**Computed density and elastic constant C12 for a set of crystals that contain thallium**

Using VASP at the PBEsol level, the density and elastic constant C12 were computed for 9 crystals that contain thallium, and the table below reports them. The mean atomic mass is taken from the chemical formula and does not depend on the calculations.

| crystal | mean atomic mass (u) | density (g/cm³) | C12 (GPa) |
|---|---|---|---|
| TlPd3 (I4/mmm) | 130.91 | 13.5 | 124.0 |
| TlNi2S2 (I4/mmm) | 77.18 | 7.4 | 49.8 |
| TlAgSe2 (I-42d) | 117.55 | 6.9 | 45.3 |
| LaTl3 (Cu3Au type) | 188.01 | 11.3 | 41.5 |
| Tl3SbO3 (R3m) | 111.84 | 9.0 | 24.1 |
| TlCl (CsCl type) | 119.91 | 7.4 | 21.5 |
| Ca2LiTl (Heusler) | 72.87 | 4.4 | 21.1 |
| Tl3IBr2 (P-6m2) | 149.97 | 6.8 | 16.7 |
| Tl2SnF6 (Fm-3m) | 71.27 | 6.6 | 16.5 |

Looking at the elastic constant C12 column, TlPd3 stands at the top with 124.0 GPa, whereas Tl2SnF6, at 16.5 GPa, has the lowest elastic constant C12 of the table. Across the table, crystals with a higher elastic constant C12 mostly have a higher density as well, although the link is not strict. A counterexample appears with TlNi2S2 and LaTl3: with 49.8 GPa against 41.5 GPa, TlNi2S2 has the higher elastic constant C12, and still its density is lower, at 7.4 g/cm³ compared with 11.3 g/cm³.